Transverse speed of sound and longitudinal speed of sound in crystals of three elements

This table covers 8 crystals of three elements. It gives their transverse speed of sound and longitudinal speed of sound, calculated with PET-OMAD-S. The program was UPET 0.3.1.

| crystal | transverse speed of sound (km/s) | longitudinal speed of sound (km/s) |
|---|---|---|
| Ta5Pt2W (P-4m2) | 2.3 | 4.426 |
| Mg3Cd5Si4 (P-43m) | 2.3 | 4.413 |
| SrRh2P2 (I4/mmm) | 2.4 | 4.456 |
| HfSF2 (P4/mmm) | 3.0 | 5.656 |
| Al2CuAg (Cm) | 2.4 | 4.912 |
| Si5PbN8 (Pm) | 4.4 | 7.777 |
| Sn2SbCl (P-6m2) | 1.4 | 3.089 |
| Li3NbS4 (P-43m) | 1.8 | 3.182 |

The transverse speed of sound and the longitudinal speed of sound tend to rise together. A higher transverse speed of sound usually comes with a higher longitudinal speed of sound. The longitudinal speed of sound ranges from 3.089 km/s for Sn2SbCl to 7.777 km/s for Si5PbN8.